## Table of point defects in crystals that contain tungsten with density of states near the Fermi level and distance to the site's neighbours

Below are density of states near the Fermi level and distance to the site's neighbours for 16 point defects in crystals that contain tungsten. All numbers come from our own r2SCAN calculations in the unnamed plane-wave code.

```json
[
  {"crystal": "W4Si5Ge3", "crystal structure": "Amm2", "defect": "Al-doped, cell of 24 atoms", "DOS within 0.4 eV of the Fermi level (states/eV per atom)": 0.2, "mean distance to neighbours (Å)": 2.673},
  {"crystal": "WSiGe", "crystal structure": "Pmmn", "defect": "Zr-doped, cell of 24 atoms", "DOS within 0.4 eV of the Fermi level (states/eV per atom)": 0.2, "mean distance to neighbours (Å)": 2.745},
  {"crystal": "AlGaW2B2", "crystal structure": "Amm2", "defect": "Pb-doped, cell of 30 atoms", "DOS within 0.4 eV of the Fermi level (states/eV per atom)": 0.2, "mean distance to neighbours (Å)": 2.551},
  {"crystal": "Ta2W2Si7Ge", "crystal structure": "Cm", "defect": "14.3% As", "DOS within 0.4 eV of the Fermi level (states/eV per atom)": 0.2, "mean distance to neighbours (Å)": 2.681},
  {"crystal": "Hf2Nb3WN6", "crystal structure": "P3m1", "defect": "16.7% Ta", "DOS within 0.4 eV of the Fermi level (states/eV per atom)": 0.3, "mean distance to neighbours (Å)": 2.189},
  {"crystal": "HfNbW2C3", "crystal structure": "R3m", "defect": "Mo-doped, cell of 28 atoms", "DOS within 0.4 eV of the Fermi level (states/eV per atom)": 0.3, "mean distance to neighbours (Å)": 2.167},
  {"crystal": "HfWO4", "crystal structure": "Pc", "defect": "Cl-doped, cell of 24 atoms", "DOS within 0.4 eV of the Fermi level (states/eV per atom)": 0.3, "mean distance to neighbours (Å)": 2.498},
  {"crystal": "TaWN2", "crystal structure": "Pmm2", "defect": "8.33% C", "DOS within 0.4 eV of the Fermi level (states/eV per atom)": 0.3, "mean distance to neighbours (Å)": 2.192},
  {"crystal": "WMo7N8", "crystal structure": "Pmm2", "defect": "6.25% P", "DOS within 0.4 eV of the Fermi level (states/eV per atom)": 0.4, "mean distance to neighbours (Å)": 2.308},
  {"crystal": "TiWSiGe", "crystal structure": "Pmm2", "defect": "Ta-doped, cell of 32 atoms", "DOS within 0.4 eV of the Fermi level (states/eV per atom)": 0.4, "mean distance to neighbours (Å)": 2.838},
  {"crystal": "HfW2", "crystal structure": "cubic Laves", "defect": "V-doped, cell of 24 atoms", "DOS within 0.4 eV of the Fermi level (states/eV per atom)": 0.4, "mean distance to neighbours (Å)": 2.649},
  {"crystal": "Ta2WMoC4", "crystal structure": "Amm2", "defect": "N-doped, cell of 24 atoms", "DOS within 0.4 eV of the Fermi level (states/eV per atom)": 0.5, "mean distance to neighbours (Å)": 2.234},
  {"crystal": "W", "crystal structure": "bcc", "defect": "Pt-doped, cell of 32 atoms", "DOS within 0.4 eV of the Fermi level (states/eV per atom)": 0.5, "mean distance to neighbours (Å)": 2.779},
  {"crystal": "W3Mo2N5", "crystal structure": "Cm", "defect": "11.1% Ta", "DOS within 0.4 eV of the Fermi level (states/eV per atom)": 0.5, "mean distance to neighbours (Å)": 2.177},
  {"crystal": "W2MoN3", "crystal structure": "P3m1", "defect": "6.25% Zr", "DOS within 0.4 eV of the Fermi level (states/eV per atom)": 0.6, "mean distance to neighbours (Å)": 2.189},
  {"crystal": "Ta15W", "crystal structure": "Pm-3m", "defect": "V-doped, cell of 32 atoms", "DOS within 0.4 eV of the Fermi level (states/eV per atom)": 1.2, "mean distance to neighbours (Å)": 2.834}
]
```

The distance to the site's neighbours spans from 2.167 Å for Mo-doped HfNbW2C3 to 2.838 Å for Ta-doped TiWSiGe. We find no clear link between the distance to the site's neighbours and the density of states near the Fermi level for these crystals.